# Films that contain niobium, computed density of states near the Fermi level, work function and mean nearest-neighbour distance

Below are 8 films that contain niobium. For each, density of states near the Fermi level, work function and mean nearest-neighbour distance were calculated with PBEsol, using GPAW 26.7.0.

| crystal | crystal structure | film | DOS within 0.2 eV of the Fermi level (states/eV per atom) | work function (eV) | mean nearest-neighbour distance (Å) |
|---|---|---|---|---|---|
| NbInC2(001) | – | 9 Å, In at the surface | 0.325 | 3.59 | 2.231 |
| Ti3Nb3Se2O10(100) | – | 10 Å, Se at the surface | 0.517 | 5.09 | 2.021 |
| TiNbSi4(100) | Amm2 | 5.3 Å | 0.663 | 4.60 | 2.488 |
| NbSi2(0001) | P6_422 | 11.0 Å | 0.752 | 4.13 | 2.574 |
| NbVC(010) | P2_1/m | 7.5 Å | 0.800 | 3.51 | 2.021 |
| Nb2Al(11-20) | P6_3/mmc | 9.3 Å | 1.012 | 4.62 | 2.688 |
| NbMn(010) | Cmmm | 6.7 Å | 1.118 | 4.44 | 2.547 |
| TiTa3Nb2(010) | – | 14 Å, Ti at the surface | 1.523 | 4.60 | 2.760 |

Sorted by mean nearest-neighbour distance, the crystals show a mostly rising density of states near the Fermi level. A crystal with a larger mean nearest-neighbour distance usually has a higher density of states near the Fermi level. TiNbSi4(100) and NbVC(010) break the trend. The mean nearest-neighbour distance is larger for TiNbSi4(100) (2.488 Å) than for NbVC(010) (2.021 Å). The density of states near the Fermi level is lower for TiNbSi4(100) (0.663 states/eV per atom) than for NbVC(010) (0.800 states/eV per atom).